## Calculated band gaps of crystals of space group R-3m that contain oxygen

For 14 crystals of space group R-3m that contain oxygen, the band gaps were calculated with r2SCANh in VASP and are given below. The structures used here come from an earlier relaxation with PBEsol. The column for mean atomic mass is derived from the formula alone.

```
crystal	band gap (eV)	mean atomic mass (u)
LiCoO2	3.3	24.47
NaCoO2	3.2	28.48
AlCuO2	3.2	30.63
NaGaO2	4.8	31.18
Li4TaCo3O8	0.4	32.09
Zn2Al3InO8	4.3	32.47
CuScO2	3.3	35.12
NiO	4.0	37.35
GaCuO2	2.1	41.32
Sr2CuBrO2	3.8	58.45
SrHgO2	3.7	80.05
BaHgO2	3.7	92.48
CuPb2BrO2	2.7	98.31
HgPbO2	2.1	109.95
```

In the table, Li4TaCo3O8 has the smallest band gap, 0.4 eV, and NaGaO2 the largest, 4.8 eV. In this set, knowing the mean atomic mass gives no useful indication of the band gap.

The mean band gap is 2.3 eV for the 3 crystals that contain cobalt and 3.4 eV for all others. With almost equal mean atomic masses, 32.09 u and 32.47 u, Li4TaCo3O8 and Zn2Al3InO8 still differ clearly in band gap: 0.4 eV against 4.3 eV.